Listed are 10 point defects in crystals that contain iron and their density of states near the Fermi level and maximum atomic spin moment. The calculations used PBEsol and were carried out in GPAW. The structures come from an earlier relaxation with r2SCAN.

\begin{tabular}{lrrrr}
\hline
crystal & crystal structure & defect & DOS within 0.4 eV of the Fermi level (states/eV per atom) & max. spin moment of an atom (μB) \\
\hline
Sr2FeClO3 & P4/nmm & 16.7\% N & 0.4 & 3.5 \\
GaFe3 & Cu3Au type & Sn-doped, cell of 32 atoms & 0.7 & 2.3 \\
Fe2B & I4/mcm & Al-doped, cell of 24 atoms & 0.8 & 2.0 \\
Fe3Ge & Fm-3m & Sb-doped, cell of 32 atoms & 0.9 & 2.5 \\
Fe5SiB2 & I4/mcm & Al-doped, cell of 32 atoms & 0.9 & 2.1 \\
Fe11Si5 & Pm-3m & 20\% Sb & 0.9 & 2.7 \\
FeCo & CsCl type & Be-doped, cell of 32 atoms & 1.0 & 2.6 \\
AlFe3 & Fm-3m & Hg-doped, cell of 32 atoms & 1.0 & 2.4 \\
FeCo2Ge & Heusler & Ga-doped, cell of 32 atoms & 1.1 & 2.7 \\
Fe & fcc & 12.5\% Co & 1.6 & 2.4 \\
\hline
\end{tabular}

Sorted by maximum atomic spin moment, the crystals show no orderly pattern in their densities of states near the Fermi level.